The following table collects calculated bulk modulus and transverse speed of sound for 13 crystals of space group R3m. We obtain them with PET-MAD-S 1.6 in UPET 0.3.1. The mean atomic mass in the table follows from the formula rather than from the calculations.

\begin{tabular}{lrrr}
\hline
crystal & bulk modulus (GPa) & mean atomic mass (u) & transverse speed of sound (km/s) \\
\hline
MgPb3Te2Se2 & 43.2 & 132.4 & 1.7 \\
Hg5Se2S3 & 50.3 & 125.7 & 1.3 \\
HfMoSiC & 193.6 & 78.6 & 3.1 \\
AlInSbN & 68.6 & 69.4 & 2.2 \\
Al4Cd2Se7S & 73.9 & 65.5 & 2.4 \\
Zn7Se3S4 & 68.4 & 58.8 & 2.6 \\
MgZn3HgS5 & 66.2 & 58.1 & 2.3 \\
NbMoSiC & 220.1 & 57.2 & 3.5 \\
Al5Sb3P2 & 59.8 & 56.2 & 3.0 \\
AlInP2 & 71.4 & 50.9 & 3.1 \\
Na2Zr3Cl8 & 33.3 & 46.4 & 2.1 \\
Al5B2As5P2 & 83.0 & 42.4 & 3.8 \\
Al3B2As3P2 & 91.2 & 38.9 & 4.1 \\
\hline
\end{tabular}

Of all entries, NbMoSiC has the highest bulk modulus, at 220.1 GPa, and Na2Zr3Cl8 the lowest bulk modulus, at 33.3 GPa. In most cases, a crystal with a higher transverse speed of sound also shows a higher bulk modulus. The tendency does not hold for Al5Sb3P2 and AlInSbN. Although Al5Sb3P2 has a higher transverse speed of sound (3.0 km/s against 2.2 km/s), its bulk modulus is lower than that of AlInSbN (59.8 GPa against 68.6 GPa).